For 14 films with (110) faces, we calculated the density of states near the Fermi level and mean nearest-neighbour distance with LDA, running Quantum ESPRESSO. Here is what came out.

\begin{tabular}{lrrrr}
\hline
crystal & crystal structure & film & DOS within 0.2 eV of the Fermi level (states/eV per atom) & mean nearest-neighbour distance (Å) \\
\hline
TiMnCo2(110) & Heusler & 4.0 Å & 1.14 & 2.30 \\
WAs(110) & I4\_1md & 3.5 Å & 1.13 & 2.47 \\
SrMgScCd(110) & P4mm & 5.2 Å & 0.97 & 2.92 \\
VAlFeCo(110) & F-43m & 7.9 Å & 0.79 & 2.32 \\
Mo(110) & bcc & 15.4 Å & 0.78 & 2.65 \\
NiO(110) & – & 9 Å, Ni at the surface & 0.78 & 1.95 \\
CdNi2O3(110) & – & 9 Å, Cd at the surface & 0.71 & 1.95 \\
NaTl3Cd2(110) & – & 8 Å, Cd at the surface & 0.68 & 3.16 \\
MnGa(110) & P4/mmm & 7.5 Å & 0.65 & 2.53 \\
In(110) & fcc & 9.8 Å & 0.58 & 3.14 \\
NaTl(110) & – & 8 Å, Na at the surface & 0.56 & 3.14 \\
HfC(110) & rock salt & 4.8 Å & 0.49 & 2.23 \\
Cu(110) & fcc & 7.5 Å & 0.32 & 2.43 \\
LiInO(110) & P4/mmm & 6.2 Å & 0.18 & 2.07 \\
\hline
\end{tabular}

We see no clear relation between the mean nearest-neighbour distance and the density of states near the Fermi level in this table.